A table of mean nearest-neighbour distances for crystals of space group P2/m

We calculated the mean nearest-neighbour distances for 16 crystals of space group P2/m, using PET-OMat-S in UPET, and collected the results in the table that follows. Unlike the other columns, the mean atomic mass follows from the formula alone.

| crystal | mean atomic mass (u) | mean nearest-neighbour distance (Å) |
|---|---|---|
| SrCaN | 47.24 | 2.4888 |
| MnFe5 | 55.69 | 2.4339 |
| GeSn3O8 | 46.40 | 2.0126 |
| NaCrWS4 | 55.30 | 2.4640 |
| Pb2SeS | 131.36 | 3.0361 |
| TiMo5 | 87.94 | 2.7157 |
| MgZnC2N4 | 21.22 | 1.4783 |
| NiRu2Mo | 89.20 | 2.5569 |
| CaTiCd4Sb4 | 102.46 | 2.9478 |
| ZrSi2GeO8 | 29.00 | 1.8451 |
| YScGa2N4 | 41.17 | 2.2126 |
| HfSn3O8 | 55.22 | 2.0912 |
| Co2PdPbO4 | 61.94 | 1.9953 |
| NbMo | 94.43 | 2.7227 |
| CoCu3Au2 | 107.25 | 2.6012 |
| Ti3W | 81.86 | 2.7080 |

There is a tendency here: where the mean atomic mass is higher, the mean nearest-neighbour distance is usually larger too. The tendency does not hold for every pair. Co2PdPbO4 has the higher mean atomic mass (61.94 u against 47.24 u for SrCaN), yet its mean nearest-neighbour distance of 1.9953 Å is smaller than that of SrCaN, at 2.4888 Å. Another exception shows up when you put NiRu2Mo next to Ti3W. The mean atomic mass of NiRu2Mo is higher, 89.20 u to 81.86 u, while its mean nearest-neighbour distance is smaller, 2.5569 Å to 2.7080 Å. If you run down the column, Pb2SeS has the largest mean nearest-neighbour distance at 3.0361 Å, and MgZnC2N4 has the smallest at 1.4783 Å.